# Crystals of space group Pnma: minimum optical phonon frequency, static permittivity, effective hole mass and refractive index

For 7 crystals of space group Pnma the minimum optical phonon frequency, static permittivity, effective hole mass and refractive index were computed with PBEsol, using the unnamed code, and the results are listed below.

\begin{tabular}{lrrrr}
\hline
crystal & min. optical phonon at Γ (cm⁻¹) & static relative permittivity & hole mass (mₑ) & long-wavelength refractive index \\
\hline
ZrO2 & 112.7 & 27.2 & 1.11 & 2.5 \\
SrF2 & 55.0 & 10.7 & 2.04 & 1.6 \\
BaF2 & 38.2 & 12.2 & 2.15 & 1.6 \\
BiBrO & 37.9 & 24.7 & 1.06 & 2.6 \\
LaLuSe3 & 28.4 & 21.1 & 0.36 & 2.9 \\
LaYSe3 & 24.9 & 21.4 & 0.39 & 2.9 \\
PbF2 & 22.7 & 37.7 & 1.74 & 1.9 \\
\hline
\end{tabular}

On the whole, the effective hole mass goes down as the refractive index goes up: where the refractive index is higher, the effective hole mass is usually smaller. Of all the entries, BaF2 comes out with the largest effective hole mass (2.15 mₑ) and LaLuSe3 with the smallest (0.36 mₑ).